Poisson's ratio and Young's modulus computed for crystals of space group R3m

This table contains calculated values of Poisson's ratio and Young's modulus for 10 crystals of space group R3m. The calculations used PBEsol and were carried out in VASP.

```
crystal,Poisson's ratio,Young's modulus (GPa)
Al5SbAs4,0.270,92.81
MgCdS2,0.365,48.17
NaAgCl2,0.448,8.08
MgCdSe2,0.362,41.17
Ga5As4P,0.242,111.86
GeSn2N4,0.256,274.90
Zn3HgSeS3,0.334,69.85
MgZnS2,0.340,64.34
MgCdTe2,0.352,34.62
Sc2AlInN4,0.238,333.84
```

Young's modulus and Poisson's ratio tend to move in opposite directions in this table. Compare MgCdS2 (Young's modulus 48.17 GPa, Poisson's ratio 0.365) with MgCdTe2 (Young's modulus 34.62 GPa, Poisson's ratio 0.352). Here the crystal with the higher Young's modulus has the higher Poisson's ratio. The 4 crystals that contain magnesium have a mean Young's modulus of 47.08 GPa. The others have a mean of 148.56 GPa. Of all entries, Sc2AlInN4 has the highest Young's modulus, 333.84 GPa, and NaAgCl2 the lowest, 8.08 GPa.